For 8 crystals of two elements, the density and mean nearest-neighbour distance were calculated with CHGNet 0.3.0, using the chgnet package. The results are given in the table below. The mean atomic mass is given by the formula of each crystal and does not come from the calculations.

| crystal | mean atomic mass (u) | density (g/cm³) | mean nearest-neighbour distance (Å) |
|---|---|---|---|
| Sc2O3 (Pna2_1) | 27.58 | 3.63 | 2.024 |
| SnO2 (P4_2/mnm) | 50.24 | 6.62 | 2.090 |
| MgB2 (P6/mmm) | 15.31 | 2.65 | 2.017 |
| NiCu (WC type) | 61.12 | 9.07 | 2.507 |
| TaAl5 (P6_322) | 52.64 | 5.41 | 2.790 |
| Mn2S3 (R-3c) | 41.21 | 4.66 | 2.283 |
| TaW (Cmmm) | 182.39 | 17.75 | 2.798 |
| VS (Pnma) | 41.50 | 5.10 | 2.302 |

Of all crystals listed, TaW has the largest mean nearest-neighbour distance (2.798 Å), while MgB2 has the smallest (2.017 Å). The table shows a tendency for the mean atomic mass to be higher in crystals whose mean nearest-neighbour distance is larger.

The tendency does not hold for every pair. For TaAl5, the mean nearest-neighbour distance is larger than for NiCu (2.790 Å and 2.507 Å), but the mean atomic mass is lower (52.64 u and 61.12 u). Although the mean nearest-neighbour distance of TaAl5 (2.790 Å) is close to that of TaW (2.798 Å), their mean atomic mass differs clearly: 52.64 u against 182.39 u.